# Calculated mean nearest-neighbour distance, band gap and effective electron mass of crystals that contain zirconium

For 14 crystals that contain zirconium, the mean nearest-neighbour distance, band gap and effective electron mass were calculated with PBEsol using VASP, and the results are gathered in the following table.

```
crystal              structure  mean nearest-neighbour distance (Å)  band gap (eV)  electron mass (mₑ)
ZrHfSi2Se8               I-4m2                               2.3528            0.7               0.210
ZrSnO3        cubic perovskite                               2.2363            1.7               0.240
ZrGe3O8                   C2/m                               1.9137            1.9               0.308
ZrHfPb2O6                 Pmm2                               2.1309            2.2               0.318
ScZr2AuO6                 Pmm2                               2.0116            1.5               0.414
CaZr2PbO6                 P4mm                               2.1126            2.9               0.494
BaZr2PbO6                 P4mm                               2.1897            3.1               0.509
BaSr2ZrTi2O9             P-3m1                               2.1332            2.2               0.582
Sr3ZrTi2O9              P4/mmm                               2.1215            1.8               0.609
SrZrGa2O6                  R32                               2.0121            3.2               0.731
Zr2HfTiO8                   P2                               2.0018            3.0               0.825
SrZrAl2O6                 Imm2                               1.9554            3.5               1.171
MgZrB2O6                   R-3                               1.5292            4.3               2.323
ZrHfTiSnO8                  P2                               1.9996            3.2               2.916
```

- Within this set, ZrHfTiSnO8 has the largest effective electron mass, at 2.916 mₑ, whereas ZrHfSi2Se8 has the smallest effective electron mass, at 0.210 mₑ.
- There is a general tendency for the band gap to increase along with the effective electron mass: a larger effective electron mass usually goes together with a larger band gap.
- An exception can be seen in Sr3ZrTi2O9 compared with CaZr2PbO6, since Sr3ZrTi2O9 has a larger effective electron mass (0.609 mₑ as opposed to 0.494 mₑ) but a smaller band gap (1.8 eV as opposed to 2.9 eV).
- A further exception is found for ScZr2AuO6 and ZrGe3O8. Of the two, ScZr2AuO6 has the larger effective electron mass (0.414 mₑ against 0.308 mₑ), yet its band gap of 1.5 eV is smaller than the 1.9 eV of ZrGe3O8.

It is well established that PBEsol tends to give band gaps smaller than those found by measurement.